## The volume per atom and effective electron mass of crystals of three elements

Here we collect calculated values of the volume per atom and effective electron mass for 8 crystals of three elements. Every value comes from PBEsol calculations run in VASP.

| crystal | structure | volume per atom (Å³) | electron mass (mₑ) |
|---|---|---|---|
| MoSnO5 | Pmn2_1 | 14.013 | 1.1 |
| Nb2Te2O9 | Fdd2 | 13.945 | 1.1 |
| LaSbO3 | R3m | 20.352 | 0.8 |
| SnC2O6 | C222 | 12.043 | 0.6 |
| CsPbI3 | I4/mcm | 47.104 | 0.2 |
| Al5GaAs6 | P3m1 | 22.893 | 0.1 |
| GaAl3As4 | P3m1 | 22.872 | 0.1 |
| ZnCd3Se4 | P-43m | 26.665 | 0.1 |

The effective electron mass and the volume per atom tend to move in opposite directions: a larger effective electron mass mostly goes with a smaller volume per atom. Compare MoSnO5 with SnC2O6. The effective electron mass is 1.1 mₑ for MoSnO5 and 0.6 mₑ for SnC2O6, so MoSnO5 has the larger effective electron mass, but its volume per atom is larger: 14.013 Å³ against 12.043 Å³. For the volume per atom, the extremes are CsPbI3 (47.104 Å³) and SnC2O6 (12.043 Å³), the former being the largest and the latter the smallest. If we separate out the 4 crystals that contain oxygen, their mean volume per atom comes to 15.088 Å³, compared with 29.883 Å³ for the rest.